For 13 tin-doped crystals that contain oxygen, the substitution energy, distance to the site's neighbours and change in volume per atom were calculated with SevenNet-0 in SevenNet. The results are given in the following table.

| crystal | crystal structure | defect | substitution energy (eV) | mean distance to neighbours (Å) | change in volume (%) |
|---|---|---|---|---|---|
| BPO4 | I-4 | Sn-doped, cell of 30 atoms | 5.3 | 1.9480 | 7.4 |
| AlBO3 | R-3c | Sn-doped, cell of 40 atoms | 5.1 | 2.1178 | 3.9 |
| GaCuO2 | P6_3/mmc | Sn-doped, cell of 32 atoms | 1.5 | 2.0924 | 3.1 |
| Sr2CuAsO6 | Fm-3m | Sn-doped, cell of 40 atoms | 0.6 | 2.0428 | 2.6 |
| TiAlO3 | R-3 | Sn-doped, cell of 40 atoms | 4.6 | 2.3369 | 2.5 |
| Al2SiO5 | Pnma | Sn-doped, cell of 32 atoms | 6.0 | 2.0317 | 2.4 |
| Ti2GaCuO6 | R3 | Sn-doped, cell of 40 atoms | 1.3 | 2.1044 | 2.3 |
| YGaO3 | Pnma | Sn-doped, cell of 40 atoms | 1.7 | 2.0863 | 2.2 |
| AlGa3O6 | R3 | Sn-doped, cell of 40 atoms | 1.7 | 2.0973 | 1.9 |
| MgZn3Cd2O6 | Cm | Sn-doped, cell of 36 atoms | 0.0 | 2.1387 | 0.6 |
| In2O3 | Ia-3 | Sn-doped, cell of 40 atoms | 0.0 | 2.1281 | 0.2 |
| Al3InO6 | R3 | Sn-doped, cell of 40 atoms | 0.9 | 2.1386 | 0.2 |
| AlInO3 | R32 | Sn-doped, cell of 40 atoms | 0.4 | 2.1262 | 0.1 |

A tendency is apparent: where the change in volume per atom is larger, the substitution energy is usually higher as well. This does not hold for Sn-doped Sr2CuAsO6 and Sn-doped AlGa3O6. The change in volume per atom is 2.6 % for Sn-doped Sr2CuAsO6 and 1.9 % for Sn-doped AlGa3O6, whereas the substitution energy is 0.6 eV for Sn-doped Sr2CuAsO6 and 1.7 eV for Sn-doped AlGa3O6, so that the substitution energy of Sn-doped Sr2CuAsO6 is lower. A second exception is given by Sn-doped GaCuO2 and Sn-doped Al2SiO5. Of the two, the larger change in volume per atom belongs to Sn-doped GaCuO2 (3.1 %, against 2.4 % for Sn-doped Al2SiO5), while its substitution energy of 1.5 eV is nonetheless lower than the 6.0 eV of Sn-doped Al2SiO5. Averaged over the 3 crystals that contain indium, the change in volume per atom is 0.2 %. For the others, the average is 2.9 %. The largest change in volume per atom in the table belongs to Sn-doped BPO4 (7.4 %). The smallest belongs to Sn-doped AlInO3 (0.1 %). Only neutral defects are considered here. Atoms added or removed are exchanged with the pure elements.